The minimum direct gap and effective hole mass shown below were not measured but calculated, with PBE in SIESTA 5.4.2, for 17 crystals of three elements. It is important to know that the atomic positions and cell shapes came from an earlier relaxation with PBEsol. The mean atomic mass is listed only for comparison, since it can be found from the formula without any calculation.

```
crystal   structure  minimum direct gap (eV)  hole mass (mₑ)  mean atomic mass (u)
TiMnO3          R-3                      1.4            2.48                 30.16
HfTi3O8        C2/m                      1.9            2.43                 37.51
MgAl2O4      spinel                      5.3            2.30                 20.32
Ti3SiO8        C2/m                      1.4            2.16                 24.97
HfSi3O8        C2/m                      3.4            1.52                 32.56
Hf3Si3N8         R3                      2.8            1.47                 52.27
ScInO3          R32                      3.1            1.41                 41.55
SrCaO2         Pnma                      3.3            1.31                 39.92
ZrGeO4         R-3m                      2.1            0.97                 37.98
ZrSn3S8        R-3m                      0.7            0.89                 58.65
ZnHgS2           P2                      0.8            0.73                 82.52
NaInS2        I-42d                      2.2            0.67                 50.48
Sc4InN5        C2/m                      1.4            0.51                 36.47
RbLuS2         R-3m                      3.0            0.49                 81.14
Sc3BiN4        C2/m                      1.4            0.41                 49.98
Ga5BP6           Cm                      1.6            0.25                 45.44
Ga2InP3        P3m1                      1.1            0.21                 57.86
```

In most cases, the crystal with the higher mean atomic mass of a pair is also the one whose effective hole mass is smaller, so one property tends to fall as the other rises. An exception can be found in Hf3Si3N8 and Sc4InN5. With 52.27 u, Hf3Si3N8 has a higher mean atomic mass than Sc4InN5 with 36.47 u, yet its effective hole mass (1.47 mₑ) is larger than the effective hole mass of Sc4InN5 (0.51 mₑ). HfTi3O8 and ZrGeO4 are close in mean atomic mass, at 37.51 u and 37.98 u, but they differ clearly in effective hole mass, which is 2.43 mₑ for HfTi3O8 and 0.97 mₑ for ZrGeO4. Of all the crystals listed, TiMnO3 has the largest effective hole mass (2.48 mₑ) and Ga2InP3 the smallest (0.21 mₑ). The mean effective hole mass is 2.36 mₑ for the 3 crystals that contain titanium and 0.94 mₑ for the crystals that remain.